# Films with (110) faces and their surface energy, mean nearest-neighbour distance and work function

For 13 films with (110) faces, we calculated the surface energy, mean nearest-neighbour distance and work function with PBEsol, running SIESTA. Here is what came out.

| crystal | crystal structure | film | surface energy (J/m²) | mean nearest-neighbour distance (Å) | work function (eV) |
|---|---|---|---|---|---|
| AgSe(110) | zinc blende | 8.3 Å | 0.350 | 2.5611 | 5.88 |
| CaLiMg2(110) | P4/mmm | 7.7 Å | 0.740 | 3.0193 | 2.33 |
| LiIn2Ru(110) | Heusler | 11.4 Å | 1.158 | 2.7534 | 4.03 |
| LaNiBi(110) | half-Heusler | 7.0 Å | 1.202 | 2.7117 | 3.18 |
| YNiBi(110) | half-Heusler | 11.3 Å | 1.421 | 2.6808 | 3.36 |
| LuAu(110) | CsCl type | 12.3 Å | 1.426 | 2.9408 | 3.09 |
| ScAg(110) | CsCl type | 4.8 Å | 1.440 | 2.7727 | 3.05 |
| NbInNi2(110) | P4/mmm | 8.9 Å | 1.581 | 2.5133 | 4.03 |
| CdO(110) | rock salt | 9.9 Å | 1.600 | 2.2834 | 4.77 |
| SrLi4N2(110) | I4_1/amd | 4.0 Å | 1.620 | 2.0202 | 2.38 |
| ZnCu(110) | CsCl type | 12.4 Å | 1.866 | 2.5025 | 4.53 |
| CoNiSiGe(110) | Pmc2_1 | 8.4 Å | 1.970 | 2.2629 | 4.45 |
| Cu(110) | fcc | 8.9 Å | 2.339 | 2.4675 | 4.20 |

As a rough rule here, the higher the surface energy, the smaller the mean nearest-neighbour distance. The trend does not hold for LuAu(110) compared with AgSe(110). With 1.426 J/m² against 0.350 J/m², LuAu(110) has the higher surface energy, but its mean nearest-neighbour distance of 2.9408 Å is larger than that of AgSe(110), which is 2.5611 Å. Likewise, Cu(110) has a higher surface energy than SrLi4N2(110) (2.339 J/m² and 1.620 J/m²), while its mean nearest-neighbour distance is larger, with 2.4675 Å for Cu(110) and 2.0202 Å for SrLi4N2(110).